### Calculated formation energy, density, band gap and volume per atom of crystals that contain gallium

This section reports the formation energy, density, band gap and volume per atom of 14 crystals that contain gallium. The values were computed at the PBEsol level using the unnamed code. Calculations of this kind do not show whether all of these crystals can be made. Some of them exist only on paper.

```
crystal             formation energy (eV/atom)  density (g/cm³)  band gap (eV)  volume per atom (Å³)
NbGaO4 (C2/m)                           -2.400             5.04           3.60                12.445
Al2GaInN4 (Aem2)                        -0.832             5.18           1.58                11.801
GaIn3Te2S4 (Cm)                         -0.488             4.47           1.56                29.598
AgGaS2 (P3m1)                           -0.422             5.47           0.71                18.355
Mn3GaN (Pm-3m)                          -0.420             8.00           0.00                10.314
AlGa5As2P4 (Cm)                         -0.394             4.29           1.29                20.966
AlGaInAs3 (Cm)                          -0.308             4.95           0.52                24.406
Ga6As5N (P31m)                          -0.275             5.51           0.00                20.276
AlGaIn2As4 (P-4m2)                      -0.263             5.13           0.23                25.311
GaAg2BSe4 (I-4)                         -0.237             5.94           0.81                21.400
Ga2SbAs (P3m1)                          -0.184             5.45           0.00                25.600
GaBP2 (R3m)                             -0.163             3.79           0.29                15.627
Al7Ga (P4/mmm)                           0.002             3.30           0.00                16.274
GaIn3Sb2N2 (Pm)                          0.094             6.41           0.00                22.192
```

The formation energy ranges from -2.400 eV/atom for NbGaO4 to 0.094 eV/atom for GaIn3Sb2N2. In general, the formation energy falls as the band gap rises, though not in every case. The tendency does not hold for GaAg2BSe4 and Mn3GaN. Of the two, GaAg2BSe4 has the larger band gap, at 0.81 eV compared with 0.00 eV. Its formation energy, however, is higher: -0.237 eV/atom compared with -0.420 eV/atom. GaBP2 and Ga6As5N likewise do not follow the tendency. With 0.29 eV, GaBP2 has a larger band gap than Ga6As5N, which reaches 0.00 eV. The formation energy of GaBP2 is nonetheless higher, at -0.163 eV/atom against -0.275 eV/atom.